The table below lists the interlayer binding energy, mean nearest-neighbour distance and layer spacing of 12 sheets that contain sulfur, all calculated with MACE-MPA-0+D3(BJ) in MACE 0.3.16.

| crystal | form | binding energy of the two layers (J/m²) | mean nearest-neighbour distance (Å) | layer spacing (Å) |
|---|---|---|---|---|
| BiSbTe2S | parallel, Te over Te | 0.2460 | 2.969 | 10.7564 |
| SiSnCS | parallel, Sn over S | 0.2040 | 2.000 | 8.3632 |
| InS | parallel, S over In | 0.3123 | 2.535 | 8.2744 |
| GaInSeS | turned 180°, Se over Ga | 0.3270 | 2.524 | 8.1570 |
| GaInS2 | parallel, S over a hollow | 0.3184 | 2.451 | 7.9781 |
| Ga2SeS | parallel, S over Ga | 0.2841 | 2.409 | 7.9743 |
| WSeS | turned 180°, S over Se | 0.3442 | 2.452 | 6.7916 |
| MoTeS | parallel, S over a hollow | 0.4954 | 2.523 | 6.6442 |
| MoS2 | parallel, S over S | 0.3971 | 2.410 | 6.5024 |
| WS2 | turned 180°, S over W | 0.5950 | 2.408 | 6.1138 |
| ZrS2 | turned 180°, S over S | 0.2969 | 2.561 | 6.0969 |
| SnS2 | parallel, S over Sn | 0.3867 | 2.579 | 5.7074 |

Of all crystals in the table, BiSbTe2S has the largest layer spacing (10.7564 Å) and SnS2 the smallest layer spacing (5.7074 Å). On the whole, the interlayer binding energy and the layer spacing move in opposite directions: a higher interlayer binding energy tends to come with a smaller layer spacing.

WSeS and ZrS2 go the other way. Although the interlayer binding energy of WSeS (0.3442 J/m²) is higher than that of ZrS2 (0.2969 J/m²), the layer spacing of WSeS (6.7916 Å) is larger than that of ZrS2 (6.0969 Å). Likewise, InS has the higher interlayer binding energy when set against Ga2SeS (0.3123 J/m² and 0.2841 J/m²), yet its layer spacing is larger, with 8.2744 Å for InS and 7.9743 Å for Ga2SeS.